## Crystals that contain magnesium and their band gaps

In this section I turn to 14 crystals that contain magnesium. Their band gaps, as listed below, come from calculations with MS2 that I carried out in GPAW. I did not relax the structures with the method used for the properties but beforehand, with PBEsol. The mean atomic mass is derived from the formula of each crystal and not from the calculations.

```
crystal                band gap (eV)  mean atomic mass (u)
MgB2 (P6/mmm)                  0.000                  15.3
MgZn3Se4 (Pm-3m)               0.000                  67.0
Y2MgB6 (R-3m)                  0.000                  29.7
MgScAu2 (Heusler)              0.000                 115.8
MgScTe2I (I-4m2)               1.202                  90.3
CaMgAsI (Pmm2)                 1.469                  66.6
Li4Mg4As3P (P-43m)             1.639                  31.7
LiMgAs (half-Heusler)          1.647                  35.4
Li4Mg4AsP3 (P-43m)             1.694                  24.4
LiMgP (half-Heusler)           1.900                  20.7
MgZnSe2 (P3m1)                 2.113                  61.9
Mg3ZnO4 (Pm-3m)                2.391                  25.3
LaLuMgO4 (I4mm)                3.133                  57.5
MgZnGe2O6 (R3)                 3.195                  33.1
```

The mean band gap is 2.906 eV for the 3 crystals that contain oxygen and 1.060 eV for all the others. For these crystals, band gap and mean atomic mass seem to vary independently of one another.